Below are 10 oxygen interstitials. We calculated their defect formation energy and maximum shift of a host atom with PBEsol, using Quantum ESPRESSO 7.5.

```
crystal	crystal structure	defect	defect formation energy (eV)	max. shift of a host atom (Å)
BaSrTi2O6	Cm	O interstitial, cell of 31 atoms	1.6	0.938
BaTiO3	P4mm	O interstitial, −1% biaxial strain in the (001) plane, cell of 31 atoms	1.8	0.741
NiO	R-3m	O interstitial, cell of 29 atoms	1.6	0.713
CdNiO2	R-3m	O interstitial, cell of 33 atoms	1.5	0.608
VC	rock salt	O interstitial, cell of 33 atoms	2.6	0.417
Zr3Hf2NbN6	P2/m	O interstitial, cell of 25 atoms	-0.1	0.375
Sr2MnO4	I4/mmm	O interstitial, cell of 29 atoms	1.1	0.312
Fe3Pt	Cu3Au type	O interstitial, cell of 33 atoms	-1.8	0.181
Ti2N	P4_2/mnm	O interstitial, cell of 25 atoms	-3.7	0.072
Zr3ZnCu2	Fd-3m	O interstitial, cell of 25 atoms	-6.4	0.037
```

Compare the maximum shift of a host atom and defect formation energy columns. Mostly, where the maximum shift of a host atom is larger, the defect formation energy is higher too. The trend is not strict. For the O interstitial in BaSrTi2O6 the maximum shift of a host atom is 0.938 Å, for the O interstitial in VC it is 0.417 Å. So the O interstitial in BaSrTi2O6 has the larger maximum shift of a host atom. But the defect formation energy of the O interstitial in BaSrTi2O6 (1.6 eV) is lower than that of the O interstitial in VC (2.6 eV). The maximum shift of a host atom is largest for the O interstitial in BaSrTi2O6 (0.938 Å) and smallest for the O interstitial in Zr3ZnCu2 (0.037 Å).

We treat neutral defects only. The energies assume exchange of atoms with the pure elements.